## Calculated volume per atom and density of crystals of space group P4mm

For 15 crystals of space group P4mm, the table gives the volume per atom and density as obtained from PBEsol calculations carried out with VASP.

| crystal | volume per atom (Å³) | density (g/cm³) |
|---|---|---|
| CoNi2RuSi8 | 13.3 | 5.24 |
| Li2PbSbP | 22.8 | 5.44 |
| Sc2AlInN4 | 11.0 | 5.45 |
| Al9CuAgIr | 15.1 | 5.55 |
| Ge2Sn2Te2SeS | 26.5 | 5.86 |
| Al3Ni2Cu | 12.3 | 5.87 |
| Ba3ZrTi2O9 | 13.4 | 6.14 |
| NaBiO2 | 15.3 | 7.16 |
| CdSn2Pb2Te5 | 30.5 | 7.64 |
| NaPb2BiO6 | 15.9 | 7.77 |
| Al6CoRhRu4 | 12.9 | 7.83 |
| Cu8Sb3As | 15.3 | 8.57 |
| Fe3CoNiPt | 11.8 | 11.22 |
| Ta3WMo4N4 | 12.1 | 13.37 |
| Re3Pb | 17.5 | 18.13 |

Knowing the density of a crystal in this table tells us little about its volume per atom. We obtain the density by dividing the mean atomic mass by the volume per atom. Taking the mass in u and the volume in Å³, the quotient times 1.6605 is the density in g/cm³. CdSn2Pb2Te5 and NaPb2BiO6 have nearly the same density (7.64 g/cm³ and 7.77 g/cm³), but clearly different values of volume per atom, 30.5 Å³ and 15.9 Å³. The volume per atom ranges from 11.0 Å³ for Sc2AlInN4 to 30.5 Å³ for CdSn2Pb2Te5.